## Calculated mean nearest-neighbour distances of crystals that contain tin

Calculated with LDA in SIESTA, the mean nearest-neighbour distances of 10 crystals that contain tin are set out below. The mean atomic mass is not a calculated result but follows from the formula.

```
crystal     structure  mean nearest-neighbour distance (Å)  mean atomic mass (u)
SnPb4Se5       I4/mmm                               3.0116                134.24
BaSn2PbSe6     P4/mmm                               2.8254                105.58
AuPdSn6Bi2         P2                               2.8162                143.36
CuSn2            Cmmm                               2.7272                100.32
Sn4TeSeS6          Pm                               2.6240                 72.81
SiGe5Sn2         P3m1                               2.4919                 78.58
Zn2GeSnAs4        I-4                               2.4587                 77.72
Si7Sn             R3m                               2.3706                 39.41
Cu2ZnSnS4         I-4                               2.2823                 54.93
Sr2HfSnO6      P4/mmm                               2.1894                 56.84
```

There is a general tendency for a higher mean atomic mass to be accompanied by a larger mean nearest-neighbour distance. The tendency does not hold for Sr2HfSnO6 and Si7Sn. Here the crystal with the higher mean atomic mass, Sr2HfSnO6 (56.84 u against 39.41 u), has the smaller mean nearest-neighbour distance (2.1894 Å against 2.3706 Å). At 3.0116 Å, the mean nearest-neighbour distance of SnPb4Se5 is the largest in the table. The mean nearest-neighbour distance of Sr2HfSnO6, at 2.1894 Å, is the smallest.